The table below gives the volume per atom and density of 17 crystals that contain iridium, calculated with PBEsol in VASP 6.6.1. The column for mean atomic mass follows from each formula alone and is independent of the calculations.

\begin{tabular}{lrrrr}
\hline
crystal & structure & volume per atom (Å³) & density (g/cm³) & mean atomic mass (u) \\
\hline
RhIr3O8 & Cmmm & 10.525 & 10.618 & 67 \\
MnIrB2P2 & P1 & 11.343 & 8.069 & 55 \\
Co3Ir2 & R-3m & 12.151 & 15.340 & 112 \\
AlCu2Ir & R3m & 12.663 & 11.353 & 87 \\
CuIr & R-3m & 12.975 & 16.366 & 128 \\
Al4NiPt2Ir & Pmm2 & 13.514 & 11.505 & 94 \\
KLaIrO4 & I4mm & 13.630 & 7.557 & 62 \\
TiZn2Ir & P4/mmm & 14.120 & 10.903 & 93 \\
CoIrRuSi6 & I4mm & 14.150 & 6.790 & 58 \\
Pd3IrSi3Ge & Pm & 14.756 & 9.402 & 84 \\
Al2Ir & I4\_1/amd & 15.432 & 8.830 & 82 \\
IrW7 & Pm-3 & 15.646 & 19.622 & 185 \\
Au3Ir2 & Immm & 15.800 & 20.501 & 195 \\
IrAs & NiAs type & 16.389 & 13.533 & 134 \\
AuIrGe2 & Pmn2\_1 & 16.620 & 13.349 & 134 \\
Ti4Co3IrSb4 & P-43m & 17.102 & 8.476 & 87 \\
NaYAg5Ir5 & Cmm2 & 18.286 & 12.201 & 134 \\
\hline
\end{tabular}

- At 20.501 g/cm³, the density of Au3Ir2 exceeds that of every other entry, and at 6.790 g/cm³, the density of CoIrRuSi6 is below all the rest.
- As a rule, though not without exceptions, the crystals with a higher density are also those with a higher mean atomic mass.
- One departure from the trend involves RhIr3O8 and Ti4Co3IrSb4. The density is 10.618 g/cm³ for RhIr3O8 and 8.476 g/cm³ for Ti4Co3IrSb4, whereas the mean atomic mass is 67 u and 87 u respectively, so the mean atomic mass of RhIr3O8 is lower despite its higher density.
- Although its atoms are heavier, Ti4Co3IrSb4 is the less dense of the two because they take up more room, 17.102 Å³ per atom against 10.525 Å³ for RhIr3O8.
- In the same way, although the density of Co3Ir2 (15.340 g/cm³) is higher than that of NaYAg5Ir5 (12.201 g/cm³), the mean atomic mass of Co3Ir2 (112 u) is lower than that of NaYAg5Ir5 (134 u).
- The lower density of NaYAg5Ir5 compared with Co3Ir2, despite its heavier atoms, is explained by its volume per atom: 18.286 Å³, as opposed to 12.151 Å³.